### Table of onset of strong absorption, formation energy and density for crystals that contain fluorine

Each row of the table is one of 13 crystals that contain fluorine, with its onset of strong absorption, formation energy and density as obtained from PBEsol calculations in VASP 6.6.1.

| crystal | onset of absorption above 10 per μm (eV) | formation energy (eV/atom) | density (g/cm³) |
|---|---|---|---|
| CaF2 (fluorite) | 8.330 | -3.9667 | 3.245 |
| Ca4H3F5 (P-43m) | 5.130 | -2.6895 | 2.714 |
| TaTlF8 (Amm2) | 3.950 | -2.5868 | 6.493 |
| NbTlF8 (Amm2) | 3.961 | -2.5359 | 5.431 |
| RbCdF3 (cubic perovskite) | 5.172 | -2.4315 | 4.895 |
| VTlF8 (Amm2) | 3.051 | -2.3069 | 5.002 |
| CaHF (P4/nmm) | 4.090 | -2.2689 | 2.526 |
| CaHF (half-Heusler) | 4.933 | -2.2628 | 2.538 |
| TlSbF8 (Amm2) | 3.804 | -2.0295 | 5.759 |
| Sc2In2N3F3 (C2) | 2.726 | -1.7976 | 5.161 |
| Sc2In2P3F3 (C2) | 1.471 | -1.6772 | 3.907 |
| Sc2In2As3F3 (C2) | 1.261 | -1.6593 | 4.642 |
| Ca4H7F (P-43m) | 3.608 | -1.0016 | 1.991 |

- The two ends of the onset of strong absorption column are CaF2, whose value of 8.330 eV is the highest, and Sc2In2As3F3, whose value of 1.261 eV is the lowest.
- Across most of the table, the crystals with a higher formation energy are the ones with a lower onset of strong absorption.
- This does not hold for CaHF (half-Heusler) and TaTlF8. Although CaHF (half-Heusler) has the higher formation energy of the two (-2.2628 eV/atom against -2.5868 eV/atom), its onset of strong absorption is higher, at 4.933 eV against 3.950 eV.